Mean nearest-neighbour distance and surface energy of films that contain oxygen

I ran rigid-ion Morse calculations in LAMMPS for 9 films that contain oxygen, and the table collects their mean nearest-neighbour distance and surface energy.

```
crystal         crystal structure    film  mean nearest-neighbour distance (Å)  surface energy (J/m²)
ScAlO3(11-20)                 R-3   7.6 Å                                 1.85                    2.1
Mg2ZnO3(10-10)              P-3m1   7.8 Å                                 1.97                    2.8
ZnSn2O5(001)                 Cmcm  15.4 Å                                 1.97                    2.0
Sr2TiO4(001)               I4/mmm  18.8 Å                                 2.14                    0.7
TiSiO4(010)                Pmn2_1   9.0 Å                                 1.78                    1.9
SnSiO4(010)                  Cmmm  16.3 Å                                 1.83                    2.0
ZrTiO4(110)                Pmc2_1   7.1 Å                                 1.89                    0.8
TiGeO4(100)                  Cmmm  12.8 Å                                 1.86                    1.8
MgZnO2(11-20)                 R3m   4.9 Å                                 1.91                    1.3
```

Knowing the surface energy of a crystal here tells you little about its mean nearest-neighbour distance. Of all entries, Mg2ZnO3(10-10) has the highest surface energy, at 2.8 J/m², and Sr2TiO4(001) has the lowest, at 0.7 J/m².